Zinc-doped crystals and their distance to the site's neighbours and gap between filled and empty levels

This table collects calculated distance to the site's neighbours and gap between filled and empty levels for 7 zinc-doped crystals, obtained with r2SCAN as implemented in VASP.

| crystal | crystal structure | defect | mean distance to neighbours (Å) | gap between filled and empty levels (eV) |
|---|---|---|---|---|
| Mg2AlAgS4 | I-42m | Zn-doped, cell of 40 atoms | 2.3561 | 2.908 |
| Cd2SnO4 | Pbam | Zn-doped, cell of 28 atoms | 2.2388 | 1.101 |
| CdS | rock salt | Zn-doped, cell of 32 atoms | 2.6672 | 0.717 |
| Cd2HgTe2Se | P3m1 | Zn-doped, cell of 24 atoms | 2.6139 | 0.032 |
| Si3N4 | P31c | Zn-doped, cell of 28 atoms | 1.9253 | 0.026 |
| AlInAs2 | P-4m2 | Zn-doped, cell of 32 atoms | 2.4713 | 0.000 |
| Al3GaBiAs3 | R3m | Zn-doped, cell of 32 atoms | 2.4658 | 0.000 |

Sorting the entries by gap between filled and empty levels gives no recognizable pattern in the distance to the site's neighbours.